## Lattice parameter c, Fermi velocity and density of states near the Fermi level of crystals of the NiAs type

Table lists 13 crystals of the NiAs type with lattice parameter c, Fermi velocity and density of states near the Fermi level, calculated with WC in SIESTA. Mean atomic mass is not a calculated result. It follows from the formula.

| crystal | c (Å) | mean Fermi velocity (×10⁵ m/s) | DOS within 0.2 eV of the Fermi level (states/eV per atom) | mean atomic mass (u) |
|---|---|---|---|---|
| BP | 5.0433 | 10.6 | 0.26 | 21 |
| SiGe | 5.7928 | 11.4 | 0.36 | 50 |
| CuBi | 5.0701 | 8.5 | 0.41 | 136 |
| GaSn | 5.8620 | 11.1 | 0.42 | 94 |
| MoP | 6.4251 | 5.9 | 0.43 | 63 |
| AlSn | 5.5533 | 10.7 | 0.45 | 73 |
| MoN | 5.6568 | 6.9 | 0.47 | 55 |
| InSn | 6.4796 | 10.4 | 0.50 | 117 |
| PtTe | 5.5381 | 6.7 | 0.56 | 161 |
| TiS | 6.4231 | 2.8 | 0.59 | 40 |
| NiTe | 5.2367 | 4.6 | 0.64 | 93 |
| TiAs | 6.1024 | 3.0 | 0.81 | 61 |
| CoSe | 5.1952 | 3.0 | 1.04 | 69 |

Range of lattice parameter c: from 5.0433 Å for BP to 6.4796 Å for InSn. Density of states near the Fermi level versus lattice parameter c: no discernible pattern. Group series AlSn 5.5533 Å, GaSn 5.8620 Å, InSn 6.4796 Å: lattice parameter c goes up at each step.